Here we turn to 12 crystals that contain magnesium. Their minimum direct gaps, as listed in the table, come from calculations with HSE06@PBE performed in GPAW. Before these calculations, all structures were relaxed with PBEsol. The column for mean atomic mass stands apart from the others, being derived from the formula rather than calculated.

<table>
<tr><th>crystal</th><th>mean atomic mass (u)</th><th>minimum direct gap (eV)</th></tr>
<tr><td>MgAl2S4 (spinel)</td><td>30</td><td>3.512</td></tr>
<tr><td>MgZnAl4O8 (F-43m)</td><td>23</td><td>6.384</td></tr>
<tr><td>Mg2Ga3InO8 (R-3m)</td><td>36</td><td>4.289</td></tr>
<tr><td>K2MgO2 (Immm)</td><td>27</td><td>2.625</td></tr>
<tr><td>Mg2HgSe2S (I-4m2)</td><td>73</td><td>1.987</td></tr>
<tr><td>Mg3Ag2Se4 (P-43m)</td><td>67</td><td>1.790</td></tr>
<tr><td>SrMgF4 (R-3m)</td><td>31</td><td>8.579</td></tr>
<tr><td>MgHg2Te3 (I-4m2)</td><td>135</td><td>0.911</td></tr>
<tr><td>Mg2HgS3 (P3m1)</td><td>58</td><td>2.096</td></tr>
<tr><td>KMgP (P4/nmm)</td><td>31</td><td>2.632</td></tr>
<tr><td>NaMgHCl2 (P2/m)</td><td>24</td><td>5.712</td></tr>
<tr><td>Mg3TeC (Pm-3m)</td><td>43</td><td>1.450</td></tr>
</table>

Crystals with a higher mean atomic mass tend to have a smaller minimum direct gap. The tendency is not without exceptions. Thus Mg2Ga3InO8 has a higher mean atomic mass than K2MgO2 (36 u against 27 u), yet its minimum direct gap is larger: 4.289 eV compared with 2.625 eV. Calculations of this kind do not show whether all of these crystals can be made. Some of them exist only on paper.